# Crystals of space group P2_1/m that contain sulfur: effective electron mass, effective hole mass and density

Calculations with VASP 6.6.1 at the r2SCAN+D3(BJ) level furnish the effective electron mass, effective hole mass and density of the 6 crystals of space group P2_1/m that contain sulfur collected in the following table.

```
crystal    electron mass (mₑ)  hole mass (mₑ)  density (g/cm³)
Sb4Te3S3                 0.23            0.54            5.469
Sb4Se3S3                 0.34            0.83            5.221
Sn2Se3S                  0.35            0.45            5.478
HfS3                     0.65            0.68            5.636
Mo2TeSe2S                0.67            1.11            6.551
HfSeS                    0.75            0.32            6.728
```

Taken as a whole, the table shows the effective electron mass increasing with the density, albeit not in every case. Compare Sb4Te3S3 with Sb4Se3S3: the density is higher for Sb4Te3S3 (5.469 g/cm³, against 5.221 g/cm³), whereas the effective electron mass is smaller (0.23 mₑ, against 0.34 mₑ). The density is highest for HfSeS, with 6.728 g/cm³, and lowest for Sb4Se3S3, with 5.221 g/cm³.